Calculated Fermi velocity and density of crystals of two elements

For each of 6 crystals of two elements the table gives Fermi velocity and density from PBE calculations run in Quantum ESPRESSO 7.5.

| crystal | structure | mean Fermi velocity (×10⁵ m/s) | density (g/cm³) |
|---|---|---|---|
| InSn | P3m1 | 9.204 | 6.9 |
| CoGe | zinc blende | 4.829 | 6.0 |
| LiZn | Fd-3m | 9.955 | 4.1 |
| Al2Si | CdI2 type | 13.666 | 2.9 |
| Ni3Ag | Fm-3m | 1.849 | 9.3 |
| Ni3Cu | I4/mmm | 2.140 | 9.0 |

Ni3Ag has the highest density in the table (9.3 g/cm³), and Al2Si has the lowest density (2.9 g/cm³). Crystals with a higher density tend to have a lower Fermi velocity. Not every pair fits. Although the density of InSn is higher than that of CoGe (6.9 g/cm³, 6.0 g/cm³), its Fermi velocity, 9.204 ×10⁵ m/s, is higher than the 4.829 ×10⁵ m/s of CoGe.